Values of density of states near the Fermi level and defect formation energy for a set of point defects in crystals that contain nitrogen

Each row of the table is one of 11 point defects in crystals that contain nitrogen. The density of states near the Fermi level and defect formation energy are given for each. The calculations used PBE and were run in Quantum ESPRESSO.

```
crystal   crystal structure                                              defect  DOS within 0.4 eV of the Fermi level (states/eV per atom)  defect formation energy (eV)
ZrTiN2                 R-3m                 Ti-on-Zr antisite, cell of 28 atoms                                                      0.425                         0.108
HfWN2                 P-6m2                    B interstitial, cell of 33 atoms                                                      0.410                         1.041
Ti3CN2                P-3m1                   C-on-N antisite, cell of 24 atoms                                                      0.344                         1.520
In4P3N                P-43m                         P vacancy, cell of 31 atoms                                                      0.141                         1.747
TaWMoN3                P3m1  N vacancy (next to 3 Ta and 3 W), cell of 23 atoms                                                      0.441                         1.868
Cr2W2CN                P4mm   W vacancy (next to 4 C and 1 N), cell of 23 atoms                                                      0.492                         2.035
Ti5CN4                 R-3m           N vacancy (site 2 of 2), cell of 39 atoms                                                      0.393                         2.474
HfTiN2                 Cmmm           N vacancy (site 1 of 4), cell of 23 atoms                                                      0.433                         2.980
Zr2Hf3N5               R-3m          N vacancy (next to 6 Zr), cell of 29 atoms                                                      0.322                         3.085
TaRuN                P4/nmm                 Ru-on-Ta antisite, cell of 24 atoms                                                      0.737                         3.489
Hf3TiN4              I4/mmm                    C interstitial, cell of 33 atoms                                                      0.327                         4.236
```

In this table, knowing the defect formation energy of a crystal tells you little about its density of states near the Fermi level. The two are not clearly linked. For the Ru-on-Ta antisite in TaRuN the density of states near the Fermi level is 0.737 states/eV per atom. No crystal in the table goes above that. For the P vacancy in In4P3N it is 0.141 states/eV per atom, and none goes below.

These are neutral defects. Their energies are given for atoms exchanged with the pure elements.